### Young's modulus, volume per atom and maximum zone-centre phonon frequency without LO shift of crystals that contain zirconium, a worked exercise

For this exercise we take 8 crystals that contain zirconium and tabulate their Young's modulus, volume per atom and maximum zone-centre phonon frequency without LO shift. Every value was calculated with LDA, using CP2K 2026.2.

| crystal | Young's modulus (GPa) | volume per atom (Å³) | max. phonon at Γ, no LO shift (cm⁻¹) |
|---|---|---|---|
| ZrNi3 (Cu3Au type) | 207.7 | 12.21 | 261.2 |
| ZrAs (rock salt) | 182.6 | 19.31 | 248.3 |
| ZrGeO4 (I-4m2) | 156.3 | 12.10 | 747.0 |
| ZrSiTe (P4/nmm) | 118.2 | 20.48 | 340.4 |
| Zr2TiSnS8 (P2/m) | 72.1 | 20.20 | 363.0 |
| ZrSe2 (CdI2 type) | 63.7 | 23.71 | 255.6 |
| ZrPCl (P3m1) | 57.9 | 21.99 | 366.0 |
| ZrSnSe2S2 (P2/m) | 53.2 | 22.98 | 309.3 |

No crystal in the table exceeds the Young's modulus of ZrNi3, which is 207.7 GPa, and none falls below that of ZrSnSe2S2, which is 53.2 GPa. Crystals with a larger volume per atom tend, on the whole, to have a lower Young's modulus. Compare ZrNi3 with ZrGeO4: ZrNi3 has the larger volume per atom, 12.21 Å³ as against 12.10 Å³, and yet its Young's modulus (207.7 GPa) is higher than that of ZrGeO4 (156.3 GPa).